For 11 crystals that contain aluminium the table gives maximum zone-centre phonon frequency without LO shift, density, mean nearest-neighbour distance and minimum optical phonon frequency. The numbers were calculated with PBE, run in VASP 6.6.1.

\begin{tabular}{lrrrr}
\hline
crystal & max. phonon at Γ, no LO shift (cm⁻¹) & density (g/cm³) & mean nearest-neighbour distance (Å) & min. optical phonon at Γ (cm⁻¹) \\
\hline
YAlIn2N4 (I4/mmm) & 580 & 6.66 & 2.163 & -296 \\
ZrAl2Sn (Pmm2) & 245 & 5.42 & 2.969 & 46 \\
AlInAsN (Pmm2) & 694 & 5.08 & 2.142 & 109 \\
TiNbAl2 (P4/mmm) & 304 & 4.89 & 2.834 & 146 \\
Al2GaAs3 (Imm2) & 347 & 4.08 & 2.483 & 82 \\
Al2InAs2P (Imm2) & 413 & 3.97 & 2.446 & 77 \\
AlGaPN (Pmm2) & 551 & 3.79 & 2.084 & 148 \\
CrAl3 (Cu3Au type) & 353 & 3.72 & 2.757 & 222 \\
Al2GaInP4 (P-4m2) & 443 & 3.40 & 2.411 & 71 \\
Al3Ga2P5 (I-4m2) & 458 & 2.99 & 2.382 & 87 \\
Al3BP4 (P-43m) & 563 & 2.44 & 2.178 & 157 \\
\hline
\end{tabular}

- Maximum zone-centre phonon frequency without LO shift and mean nearest-neighbour distance roughly move against each other: where the maximum zone-centre phonon frequency without LO shift is higher, the mean nearest-neighbour distance is mostly smaller.
- The trend fails for YAlIn2N4 and AlGaPN. YAlIn2N4 leads in maximum zone-centre phonon frequency without LO shift, 580 cm⁻¹ to 551 cm⁻¹, and yet its mean nearest-neighbour distance of 2.163 Å is larger than the 2.084 Å of AlGaPN.
- The mean nearest-neighbour distance spans from AlGaPN, at 2.084 Å, to ZrAl2Sn, at 2.969 Å.

Volumes from PBE are usually slightly larger than measured ones, and densities correspondingly slightly lower. A minus sign on a phonon frequency here marks an imaginary frequency. If one shows up, this form of the structure is not stable.